Results for crystals of two elements: band gaps

The following 10 crystals of two elements are shown with band gaps. The calculations used PBE+D3(BJ) and were run in the unnamed code. The mean atomic mass was not calculated with the other values. It is taken from the formula.

```
crystal	structure	mean atomic mass (u)	band gap (eV)
Ga3Se	P4mm	72	0.00
K2S	antifluorite	37	2.45
Se3Br	I4/mmm	79	0.00
ScCl3	R-3	38	3.67
ZrS	rock salt	62	0.00
MgC2	rutile	16	2.49
MoTe2	Pmn2_1	117	0.00
LiCl	CsCl type	21	4.63
CrI3	BiI3 type	108	1.08
SnO	CsCl type	67	0.00
```

The band gap and the mean atomic mass tend to run opposite. A larger band gap usually comes with a lower mean atomic mass. CrI3 and ZrS go against this. The band gap of CrI3 is larger, 1.08 eV against 0.00 eV. Yet its mean atomic mass is higher, 108 u against 62 u.